Table: density and lattice parameter a for crystals of space group Pm-3m that contain platinum

The table below lists the density and lattice parameter a of 12 crystals of space group Pm-3m that contain platinum, all calculated with PBE in VASP.

```json
[
  {"crystal": "Mg3PtN", "density (g/cm³)": 6.30, "a (Å)": 4.204},
  {"crystal": "Mg3PtCl", "density (g/cm³)": 4.93, "a (Å)": 4.676},
  {"crystal": "PtP4", "density (g/cm³)": 5.18, "a (Å)": 4.677},
  {"crystal": "PdPt3Ru", "density (g/cm³)": 12.44, "a (Å)": 4.730},
  {"crystal": "Ti3PtGe", "density (g/cm³)": 6.27, "a (Å)": 4.776},
  {"crystal": "Al4Pt", "density (g/cm³)": 4.60, "a (Å)": 4.782},
  {"crystal": "Zn3CdPt", "density (g/cm³)": 7.26, "a (Å)": 4.866},
  {"crystal": "Pt3WTe", "density (g/cm³)": 12.85, "a (Å)": 4.875},
  {"crystal": "Au3PtSn", "density (g/cm³)": 11.41, "a (Å)": 5.087},
  {"crystal": "Ti4Pt3", "density (g/cm³)": 9.54, "a (Å)": 5.133},
  {"crystal": "Pt3Ge5", "density (g/cm³)": 10.87, "a (Å)": 5.250},
  {"crystal": "Ca4Pt", "density (g/cm³)": 3.22, "a (Å)": 5.681}
]
```

In terms of lattice parameter a, Mg3PtN sits at the low end with 4.204 Å and Ca4Pt at the high end with 5.681 Å. Sorting by density does not bring the lattice parameter a into any recognisable order. With PBE, expect volumes a little above the measured ones and densities a little below.